Calculated distance to the site's neighbours and change in volume per atom for point defects in crystals that contain molybdenum

We calculated distance to the site's neighbours and change in volume per atom for 11 point defects in crystals that contain molybdenum. The runs used EAM in LAMMPS 22 Jul 2025. Results are in the table.

| crystal | crystal structure | defect | mean distance to neighbours (Å) | change in volume (%) |
|---|---|---|---|---|
| TaMo5 | Cmmm | 5% Pb | 2.897 | 3.8 |
| Ti2Mo5 | Fmmm | 20% Ta | 2.798 | 2.0 |
| PtMo3 | Pm-3n | 25% Au | 2.834 | 0.8 |
| Ta3WMo2 | Amm2 | 12.5% Ag | 3.000 | 0.8 |
| TaW3Mo2 | Cm | 25% Zr | 2.782 | 0.7 |
| TaMo4 | I4/m | Zr-doped, cell of 25 atoms | 2.779 | 0.6 |
| TiMo2 | Fmmm | 8.33% Zr | 2.820 | 0.5 |
| W5Mo | Cmmm | 5% Ta | 2.745 | 0.4 |
| Ta2W2Mo | R3m | Ti-doped, cell of 35 atoms | 2.794 | 0.3 |
| NiMo | P4/mmm | 12.5% W, +1.6% biaxial strain in the (001) plane | 2.658 | −0.4 |
| TaMo | Cmmm | 6.25% Fe | 2.734 | −0.8 |

TaMo5 with 5% Pb has the largest change in volume per atom in the table, at 3.8 %. TaMo with 6.25% Fe has the smallest, at −0.8 %. The trend is positive. Crystals whose change in volume per atom is larger usually show a larger distance to the site's neighbours. Compare TaW3Mo2 with 25% Zr and TiMo2 with 8.33% Zr. Change in volume per atom: 0.7 % and 0.5 %. Distance to the site's neighbours: 2.782 Å and 2.820 Å. So TaW3Mo2 with 25% Zr has the larger change in volume per atom but the smaller distance to the site's neighbours.